**Sheets that contain copper and their electron affinity, ionisation energy, energy above the bulk and minimum direct gap**

Below, 9 sheets that contain copper are listed together with their electron affinity, ionisation energy, energy above the bulk and minimum direct gap. All values were obtained from calculations with PBE+D3(BJ) in VASP 6.6.1.

| crystal | form | electron affinity (eV) | ionisation energy (eV) | energy above the bulk (J/m²) | minimum direct gap (eV) |
|---|---|---|---|---|---|
| LiCuBr2 | 2 layers | 3.30 | 5.46 | 0.3 | 2.16 |
| CuCl | 2 layers | 3.41 | 5.77 | 0.3 | 2.36 |
| CuAgI2 | 2 layers | 3.49 | 4.96 | 0.3 | 1.46 |
| InCuTe2 | single layer | 3.76 | 4.59 | 0.5 | 0.83 |
| LiHf2CuSe5 | single layer | 4.20 | 4.59 | 0.5 | 0.39 |
| CuTeBr | 2 layers | 4.20 | 5.13 | 0.4 | 1.02 |
| AlCuI4 | 3 layers | 4.26 | 4.75 | 0.3 | 0.75 |
| Cu2WS4 | 4 layers | 4.27 | 5.68 | 0.4 | 1.55 |
| GaCuBr4 | 3 layers | 4.87 | 5.18 | 0.3 | 0.35 |

Values of electron affinity extend from 3.30 eV, calculated for LiCuBr2, up to 4.87 eV, calculated for GaCuBr4. A larger electron affinity is in general accompanied by a smaller minimum direct gap. One departure is seen for Cu2WS4, whose electron affinity of 4.27 eV is larger than the 3.76 eV of InCuTe2, while its minimum direct gap of 1.55 eV is larger than the 0.83 eV of InCuTe2.